Here we look at 10 crystals of the NiAs type. Their lattice parameter c and volume per atom were calculated in GPAW with SCAN, and the table below shows the results. Keep in mind that the mean atomic mass needs no calculation at all: the formula alone determines it.

\begin{tabular}{lrrr}
\hline
crystal & mean atomic mass (u) & c (Å) & volume per atom (Å³) \\
\hline
PtBi & 202.03 & 5.469 & 22.3 \\
PbTe & 167.40 & 7.895 & 34.7 \\
BaPt & 166.21 & 5.363 & 30.3 \\
PdSb & 114.09 & 5.633 & 20.3 \\
NiSe & 68.83 & 5.206 & 15.0 \\
NbN & 53.46 & 5.838 & 10.8 \\
AlAs & 50.95 & 5.893 & 18.0 \\
SiGe & 50.36 & 5.772 & 17.7 \\
BeSe & 43.99 & 5.536 & 14.8 \\
LiCl & 21.20 & 6.520 & 17.7 \\
\hline
\end{tabular}

On the whole, the volume per atom rises along with the mean atomic mass: where the mean atomic mass is higher, the volume per atom is usually larger too. Contrary to this tendency, NbN has a higher mean atomic mass than LiCl (53.46 u against 21.20 u), while its volume per atom is smaller (10.8 Å³ against 17.7 Å³). The volume per atom is largest for PbTe, at 34.7 Å³, and smallest for NbN, at 10.8 Å³.